**Calculated surface energy, electron affinity, ionisation energy and minimum direct gap of films with (010) faces**

We begin with a table of 9 films with (010) faces, giving the surface energy, electron affinity, ionisation energy and minimum direct gap of each as calculated with PBEsol in the program GPAW.

```
crystal          crystal structure    film  surface energy (J/m²)  electron affinity (eV)  ionisation energy (eV)  minimum direct gap (eV)
Al2InAs2P(010)                  Cm   6.1 Å                    0.8                    4.95                    5.33                    0.722
Zn2NCl(010)                 Pna2_1   3.6 Å                    0.8                    3.81                    5.75                    2.146
Ga5InAs6(010)                   Cm   6.1 Å                    0.7                    4.87                    5.07                    0.580
Al2In2BAs5(010)                 Cm   7.9 Å                    0.6                    4.34                    5.18                    0.841
In6Sb2AsP3(010)                 Cm  19.5 Å                    0.5                    4.37                    4.71                    0.338
Cd3Se2S(010)                  Imm2  19.1 Å                    0.3                    4.72                    5.74                    1.024
ZnCdSe2(010)                    Cm  10.3 Å                    0.3                    4.17                    5.72                    1.558
Cs2CuAuO2(010)                C2/m   8.7 Å                    0.2                    1.68                    2.55                    0.877
BiSbSe3(010)                    Cc   7.5 Å                    0.2                    4.13                    5.14                    1.182
```

Crystals with a higher ionisation energy tend, on the whole, to have a larger minimum direct gap as well. This does not hold for every pair. Although the ionisation energy of Al2InAs2P(010) (5.33 eV) is higher than that of Cs2CuAuO2(010) (2.55 eV), the minimum direct gap of Al2InAs2P(010) is smaller: 0.722 eV against 0.877 eV. The ionisation energy hardly distinguishes Zn2NCl(010) (5.75 eV) from Cd3Se2S(010) (5.74 eV), yet their minimum direct gaps differ markedly, at 2.146 eV and 1.024 eV.